This table collects calculated values for 12 crystals of space group P2/m. The properties shown are longitudinal speed of sound, density and minimum optical phonon frequency, and every value comes from PET-OMat-S calculations in UPET.

```
crystal,longitudinal speed of sound (km/s),density (g/cm³),min. optical phonon at Γ (cm⁻¹)
TiNbN2,7.951,6.8,-85.88
Zr2TiN3,7.933,6.6,127.43
HfTiNbWN4,6.390,10.9,-197.20
ZrHf2MoN4,6.205,10.9,-98.52
Al7Co,6.057,3.4,-46.20
CoPtRu2Si8,5.748,6.3,49.41
Ta3Nb2Ru5,5.246,12.8,-82.85
Mn2FeNi,5.198,8.4,107.82
Zr4Si3Ge,4.969,5.8,-109.04
Fe2NiPt,4.800,11.9,89.56
BaCaMg4Sb4,4.079,4.1,61.13
BaSrMg4Sb4,4.049,4.2,62.70
```

Sorting the crystals by longitudinal speed of sound does not bring any order into the density. In this table, the two properties are not clearly related. Let us look at the signs in the table. A frequency with a minus sign is an imaginary frequency, and its presence means that this form of the structure is not stable.